# Exercise: bulk modulus and minimum optical phonon frequency across crystals of space group P-4m2

The table below lists the calculated bulk modulus and minimum optical phonon frequency of 6 crystals of space group P-4m2, obtained with PBE in VASP 6.6.1. Only the mean atomic mass was obtained without calculation, simply from the formula.

| crystal | bulk modulus (GPa) | mean atomic mass (u) | min. optical phonon at Γ (cm⁻¹) |
|---|---|---|---|
| Hg4Te3S | 37.1 | 152.2 | 11.5 |
| GaIn3Bi2As2 | 39.5 | 122.7 | 24.3 |
| GaInP2 | 66.6 | 61.6 | 80.0 |
| AlInP2 | 70.7 | 50.9 | 99.7 |
| ZnCuO2 | 127.0 | 40.2 | 105.3 |
| AlBAs2 | 88.9 | 46.9 | 122.2 |

The minimum optical phonon frequency ranges from 11.5 cm⁻¹ for Hg4Te3S up to 122.2 cm⁻¹ for AlBAs2. If the rows are compared pairwise, the one with the higher minimum optical phonon frequency usually has the lower mean atomic mass. Against the tendency, AlBAs2 combines a higher minimum optical phonon frequency than ZnCuO2 (122.2 cm⁻¹ against 105.3 cm⁻¹) with a mean atomic mass that is higher (46.9 u against 40.2 u).